For 11 crystals of two elements, the formation energy and density of states near the Fermi level given here were obtained from r2SCAN calculations carried out with GPAW 26.7.0.

| crystal | structure | formation energy (eV/atom) | DOS within 0.2 eV of the Fermi level (states/eV per atom) |
|---|---|---|---|
| GaAs | rock salt | -0.0554 | 0.532 |
| Nb2Mo3 | C2/m | -0.0821 | 0.557 |
| CuAg | CsCl type | 0.1292 | 0.279 |
| AlIr | CsCl type | -1.0202 | 0.265 |
| PtSi | zinc blende | -0.4025 | 0.389 |
| In3Ag | Cmmm | 0.0385 | 0.378 |
| Ta3Ru | P4/mmm | -0.3056 | 0.385 |
| TiCu2 | Cmcm | -0.1123 | 0.517 |
| Al2Rh | antifluorite | -0.7214 | 0.460 |
| WAs2 | Cmc2_1 | -0.0307 | 0.179 |
| LaIn3 | Cu3Au type | -0.6025 | 0.510 |

No evident connection between the density of states near the Fermi level and the formation energy emerges from these data.